### Computed values: reflectance at 589 nm, extinction coefficient at 193 nm and median optical transition energy of crystals that contain oxygen

In this example, VASP and HSE06 were used to calculate the reflectance at 589 nm, extinction coefficient at 193 nm and median optical transition energy for 15 crystals that contain oxygen, and the results are collected in the table below.

| crystal | structure | reflectance at 589 nm (%) | extinction coefficient at 193 nm | median optical transition energy (eV) |
|---|---|---|---|---|
| BeO | P4_2/mnm | 5.70 | 0.00 | 16.48 |
| MgSiO3 | R-3 | 6.13 | 0.00 | 15.62 |
| Be4SO3 | Imma | 9.00 | 0.03 | 11.97 |
| La2ScAlO6 | R-3 | 11.55 | 0.03 | 10.48 |
| LaAlO3 | cubic perovskite | 11.12 | 0.03 | 11.07 |
| TiGeO4 | I-4 | 4.75 | 0.12 | 10.29 |
| Be8S7O | Imm2 | 14.24 | 0.23 | 8.89 |
| SrSnO3 | Imma | 9.51 | 0.24 | 11.05 |
| Ba3CdO4 | Amm2 | 12.37 | 0.29 | 9.11 |
| Li3BiO4 | I-43m | 11.25 | 0.43 | 9.31 |
| Ba2HfTiO6 | Fm-3m | 13.02 | 0.55 | 9.87 |
| Ba3SnO4 | Amm2 | 13.26 | 0.71 | 8.41 |
| Ba2BiSbO6 | R-3 | 13.23 | 0.81 | 9.06 |
| TiSnO3 | P4mm | 16.66 | 0.94 | 7.60 |
| BaTiO3 | P4mm | 14.31 | 1.59 | 9.21 |

- One trend stands out: when the reflectance at 589 nm is higher, the median optical transition energy is in most cases lower.
- Exceptions do occur, such as Be4SO3 compared with TiGeO4. With 9.00 % against 4.75 %, Be4SO3 has the higher reflectance at 589 nm, but its median optical transition energy (11.97 eV) is higher than that of TiGeO4 (10.29 eV).
- A quick scan shows that the reflectance at 589 nm ranges from 4.75 % for TiGeO4 up to 16.66 % for TiSnO3.